Computed mean nearest-neighbour distances of crystals that contain indium

For 12 crystals that contain indium, the mean nearest-neighbour distances were calculated at the PET-OMat-S level in UPET. The results are tabulated below. The mean atomic mass listed was obtained from the formula of each crystal.

```
crystal,structure,mean nearest-neighbour distance (Å),mean atomic mass (u)
In2TeS,Pmn2_1,2.6455,97.32
InAu6Sb,Pmm2,2.9711,177.30
ZrIn2PbO6,R32,2.1030,62.41
Zn3AlInO6,R3m,1.9743,39.45
In2Co,Fddd,2.6956,96.19
InAuPdPt,Pmm2,2.8513,153.32
GaIn6As2P5,I4mm,2.6387,75.95
In3NiSn,Cm,2.8389,104.37
MnIn4,Im-3m,2.6800,102.84
GaIn3AsP3,Pmm2,2.5330,72.75
InNi2SbO6,R3,2.0415,45.00
Al3In2N5,R3m,1.9460,38.06
```

The mean nearest-neighbour distance ranged from 1.9460 Å for Al3In2N5 to 2.9711 Å for InAu6Sb. As a rule, where the mean atomic mass was higher, the mean nearest-neighbour distance was larger too. The trend did not hold for In2TeS compared with In2Co. Although In2TeS had the higher mean atomic mass (97.32 u versus 96.19 u), its mean nearest-neighbour distance (2.6455 Å) was smaller than that of In2Co (2.6956 Å).